Listed here are 9 films with (110) faces that contain oxygen together with their surface energy and mean nearest-neighbour distance, each obtained from a SevenNet-l3i5+D3(BJ) calculation in SevenNet.

| crystal | crystal structure | film | surface energy (J/m²) | mean nearest-neighbour distance (Å) |
|---|---|---|---|---|
| Ta2O5(110) | Cmmm | 7.4 Å | 0.801 | 1.888 |
| MgO(110) | rock salt | 13.5 Å | 2.633 | 2.068 |
| In2Si2O7(110) | C2/m | 10.5 Å | 1.029 | 1.731 |
| TaRhO4(110) | I4_1md | 4.7 Å | 1.334 | 1.923 |
| Ca2Ti2MnO8(110) | C2/m | 5.2 Å | 1.122 | 1.916 |
| HfSiO4(110) | F-43m | 5.9 Å | 0.566 | 1.688 |
| TiO2(110) | rutile | 13.0 Å | 0.772 | 1.874 |
| GeO2(110) | rutile | 9.5 Å | 1.297 | 1.863 |
| ZrHfO4(110) | I4_1/a | 7.1 Å | 1.318 | 2.032 |

At 2.068 Å, the mean nearest-neighbour distance of MgO(110) is the largest listed, whereas that of HfSiO4(110), at 1.688 Å, is the smallest. The surface energy and the mean nearest-neighbour distance move largely in step, and a larger mean nearest-neighbour distance is found mostly among the crystals whose surface energy is higher. Not every pair follows it, however. For In2Si2O7(110) the surface energy is 1.029 J/m² and for TiO2(110) it is 0.772 J/m², so In2Si2O7(110) has the higher surface energy, but its mean nearest-neighbour distance of 1.731 Å is smaller than the 1.874 Å found for TiO2(110).